## Crystals of space group P6_3/mmc: formation energies

Using RPA@r2SCAN as implemented in VASP, the formation energies were calculated for 9 crystals of space group P6_3/mmc. The results are shown below. The structures were not relaxed with the same method: that step was done earlier with r2SCAN+rVV10. The mean atomic mass is not a result of the calculations. It follows directly from the chemical formula.

| crystal | mean atomic mass (u) | formation energy (eV/atom) |
|---|---|---|
| WTe2 | 146 | -0.14 |
| SnC | 65 | 1.21 |
| MoS2 | 53 | -1.04 |
| SiC | 20 | 0.24 |
| MoSe2 | 85 | -0.75 |
| GeC | 42 | 0.76 |
| ReTe2 | 147 | 0.15 |
| BN | 12 | -1.30 |
| SnSe2 | 92 | -0.14 |

The highest formation energy in the table is that of SnC, at 1.21 eV/atom. At the other end stands BN, with -1.30 eV/atom. The mean atomic mass does not follow the formation energy in any clear way for these crystals. A mean formation energy of 0.74 eV/atom is found for the 3 crystals that contain carbon, and one of -0.54 eV/atom for the rest.